### Crystals that contain mercury: maximum zone-centre phonon frequency without LO shift and mean nearest-neighbour distance

For this part of the report we calculated the maximum zone-centre phonon frequency without LO shift and mean nearest-neighbour distance of 13 crystals that contain mercury using Stillinger-Weber in LAMMPS, and the results are collected in the table.

```
crystal,"max. phonon at Γ, no LO shift (cm⁻¹)",mean nearest-neighbour distance (Å)
ZnHgSe2 (Cm),313,2.50
Cd2HgS3 (I-4m2),376,2.53
Zn5HgSe2S4 (P3m1),456,2.38
Zn3HgSe4 (Pm),328,2.47
CdHg2S3 (P3m1),368,2.53
Zn2Hg2TeSeS2 (Pm),404,2.45
ZnHg3Se4 (Amm2),299,2.55
Cd3HgTe2Se2 (Pm),241,2.67
Zn3Hg5Se7S (R3m),342,2.52
Zn3HgSeS3 (P3m1),454,2.39
Hg6Te4SeS (C222),319,2.68
CdHg3Se4 (P-43m),233,2.63
ZnCdHg2S4 (Cm),423,2.44
```

Of all the crystals in the table, Hg6Te4SeS has the largest mean nearest-neighbour distance (2.68 Å) and Zn5HgSe2S4 the smallest (2.38 Å). In general, the maximum zone-centre phonon frequency without LO shift goes down as the mean nearest-neighbour distance goes up, although not in every case. One case that goes against this is Cd2HgS3 compared with Zn3HgSe4. With a mean nearest-neighbour distance of 2.53 Å against 2.47 Å, Cd2HgS3 has the larger mean nearest-neighbour distance, but its maximum zone-centre phonon frequency without LO shift of 376 cm⁻¹ is higher than the 328 cm⁻¹ of Zn3HgSe4. CdHg2S3 compared with ZnHgSe2 does not follow the tendency either. With 2.53 Å against 2.50 Å, CdHg2S3 has the larger mean nearest-neighbour distance, yet CdHg2S3 has a maximum zone-centre phonon frequency without LO shift of 368 cm⁻¹, which is higher than the 313 cm⁻¹ we got for ZnHgSe2.